# Calculated degrees of spin polarisation near the Fermi level of crystals of space group P-6m2

The degrees of spin polarisation near the Fermi level of 12 crystals of space group P-6m2 were calculated with PBE in CP2K and are listed below. All structures were first relaxed with PBE+D3(BJ). Mean atomic mass: taken from the formula, not from the calculations.

```
crystal    degree of spin polarisation (%)  mean atomic mass (u)
VSbP2Cl2                                 4                  50.9
VBi2SbI2                                 6                 140.7
NbReS4                                   9                  67.9
ZrReTe2S2                               12                  99.5
TaReSe4                                 13                 113.8
TaFeP2Cl2                               16                  61.6
VBiTe4                                  20                 128.4
TiWTe2S2                                30                  91.8
VMoSe4                                  35                  77.1
VWTe2S2                                 36                  92.4
VTeSe                                   36                  85.8
VMoTe2S2                                38                  77.7
```

Range of the degree of spin polarisation near the Fermi level: from 4 % for VSbP2Cl2 to 38 % for VMoTe2S2. Mean atomic mass and degree of spin polarisation near the Fermi level appear unrelated in these data.